**Formation energies of crystals of three elements**

Below are the formation energies of 10 crystals of three elements. They were calculated with PBEsol. The program was Quantum ESPRESSO. The mean atomic mass is fixed by the composition. It was not calculated.

```
crystal	structure	formation energy (eV/atom)	mean atomic mass (u)
ZnCrSi	C2	0.0341	48
RuWO5	I4mm	-1.3728	52
Cu2AuCl3	P-3m1	-0.1358	72
AlGa3O6	R32	-2.2154	33
Si2GeSn	R3m	0.1154	62
SiGe5Sn2	R3m	0.0622	79
FeCo2S4	spinel	-0.5415	43
Nb3MoO8	C222	-2.4626	42
TiNF	half-Heusler	-1.9359	27
AlGaS3	R-3	-0.8505	39
```

- As a rule, a higher formation energy goes with a higher mean atomic mass in this table.
- FeCo2S4 and RuWO5 go against this tendency. The formation energy of FeCo2S4 is higher, at -0.5415 eV/atom against -1.3728 eV/atom. Yet its mean atomic mass is lower, at 43 u against 52 u.
- Another counterexample involves TiNF and Nb3MoO8. Of the two, TiNF has the higher formation energy: -1.9359 eV/atom, while Nb3MoO8 has -2.4626 eV/atom. Still, TiNF has a mean atomic mass of 27 u, which is lower than the 42 u of Nb3MoO8.
- The 3 crystals that contain oxygen have a mean formation energy of -2.0169 eV/atom. The remaining crystals have a mean of -0.4646 eV/atom.
- No crystal in the table has a formation energy above that of Si2GeSn, which is 0.1154 eV/atom. None has a formation energy below that of Nb3MoO8, which is -2.4626 eV/atom.